# Overview of band gaps in crystals that contain tin

The band gaps shown here for 6 crystals that contain tin come from PBE+D3(BJ) calculations run in Quantum ESPRESSO. LDA was used beforehand to relax the crystal structures. Mean atomic masses in the table follow from the formulas and are not results of the calculations.

```
crystal           band gap (eV)  mean atomic mass (u)
Si4SnC5 (R3m)              1.06                  29.1
CuAg5Sn6 (P-3m1)           0.00                 109.6
CuAu5Sn6 (P-3m1)           0.00                 146.7
SnS2 (I-42d)               1.65                  60.9
Si3SnO8 (Cmmm)             3.77                  27.6
SnO2 (I4_1/amd)            1.83                  50.2
```

Band gap and mean atomic mass tend to move in opposite directions here: a higher mean atomic mass mostly comes with a smaller band gap. Against the tendency, SnS2 has a higher mean atomic mass than Si4SnC5 (60.9 u against 29.1 u) and still a band gap that is larger, 1.65 eV against 1.06 eV.

Measured band gaps are usually larger than those calculated with PBE+D3(BJ).